For 8 crystals of four elements, we calculated the net spin moment per atom and band gap on the k-point mesh with r2SCAN, using VASP 6.6.1, and the results are collected in the table below. The calculations start from structures that had already been relaxed with PBE+U. Zero stands for any gap under 0.1 eV. The mean atomic mass in the table is not a calculated result, but follows directly from the chemical formula.

| crystal | structure | net moment per atom (μB) | mean atomic mass (u) | gap on the k-point mesh (eV) |
|---|---|---|---|---|
| MgCo2SnO6 | Amm2 | 0.0 | 35.69 | 0.9 |
| La3VGa5O14 | P321 | 0.0 | 45.23 | 0.4 |
| CaCrRhO4 | P2_12_12_1 | 0.0 | 37.00 | 0.3 |
| VTlCdF7 | Cmcm | 0.1 | 50.07 | 0.8 |
| Li4Mn3NiO8 | C2/m | 0.8 | 23.70 | 0.2 |
| V3MnAg2O10 | Pm | 0.2 | 36.47 | 0.0 |
| NaZn3FeF9 | P-6c2 | 0.3 | 31.85 | 0.0 |
| RbK3VO4 | P-1 | 0.1 | 35.30 | 0.5 |

There is a broad tendency for the mean atomic mass to be lower in crystals whose net spin moment per atom is larger. Compare VTlCdF7 with MgCo2SnO6. The net spin moment per atom is larger for VTlCdF7 (0.1 μB against 0.0 μB), but the mean atomic mass of VTlCdF7 is higher (50.07 u against 35.69 u).